Using PBEsol in VASP, I worked out the static permittivity and elastic constant C12 for 7 crystals that contain zirconium, and these calculated values make up the table below.

| crystal | structure | static relative permittivity | C12 (GPa) |
|---|---|---|---|
| Zr3HfO8 | P-42m | 54.13 | 130.6 |
| ZrO2 | P4_2/mnm | 35.52 | 183.1 |
| Zr3Sn3N8 | R-3m | 24.98 | 142.6 |
| ZrSiO4 | I-4m2 | 17.58 | 120.2 |
| Zr2SiGeO8 | I-4m2 | 14.08 | 76.1 |
| ZrHfGe2O8 | P-4m2 | 12.66 | 101.7 |
| Mg2ZrO4 | I-42d | 11.42 | 55.8 |

The static permittivity ranges from 11.42 for Mg2ZrO4 up to 54.13 for Zr3HfO8. There is a general tendency for the static permittivity to be higher where the elastic constant C12 is higher. One exception concerns ZrO2 and Zr3HfO8. The elastic constant C12 is higher for ZrO2 (183.1 GPa) than for Zr3HfO8 (130.6 GPa), while the static permittivity of ZrO2, at 35.52, is lower than that of Zr3HfO8, at 54.13.